# Films with (0001) faces: surface energy and mean nearest-neighbour distance

The following table gives the surface energy and mean nearest-neighbour distance for 12 films with (0001) faces. The values are results of MEAM calculations run in LAMMPS.

| crystal | crystal structure | film | surface energy (J/m²) | mean nearest-neighbour distance (Å) |
|---|---|---|---|---|
| Ir(0001) | hcp | 6.7 Å | 2.751 | 2.7108 |
| Rh(0001) | hcp | 15.2 Å | 2.529 | 2.6818 |
| Fe2Ni(0001) | CdI2 type | 7.2 Å | 2.298 | 2.3968 |
| Ti(0001) | hcp | 6.9 Å | 2.144 | 2.9092 |
| Co(0001) | P6_3/mmc | 4.0 Å | 2.069 | 2.4097 |
| Ni(0001) | hcp | 18.1 Å | 1.546 | 2.4781 |
| Pd(0001) | hcp | 11.4 Å | 1.385 | 2.7405 |
| Cu(0001) | hcp | 10.3 Å | 1.152 | 2.5208 |
| Ag(0001) | hcp | 14.4 Å | 0.824 | 2.8518 |
| LiMg2(0001) | P6_3/mmc | 22.7 Å | 0.716 | 3.0098 |
| Li(0001) | hcp | 10.0 Å | 0.369 | 3.0164 |
| Pb(0001) | hcp | 17.5 Å | 0.354 | 3.4431 |

The data suggest an inverse link between mean nearest-neighbour distance and surface energy, in the sense that a lower surface energy is mostly found together with a larger mean nearest-neighbour distance. Against this tendency, Ir(0001) has a larger mean nearest-neighbour distance than Co(0001) (2.7108 Å and 2.4097 Å) but a higher surface energy (2.751 J/m² and 2.069 J/m²). Of all crystals listed, Pb(0001) shows the largest mean nearest-neighbour distance (3.4431 Å). At the other end of the range stands Fe2Ni(0001), with 2.3968 Å. A similar mean nearest-neighbour distance does not imply a similar surface energy. For Ir(0001) and Pd(0001), the mean nearest-neighbour distance is 2.7108 Å and 2.7405 Å, respectively, while the surface energy is 2.751 J/m² and 1.385 J/m².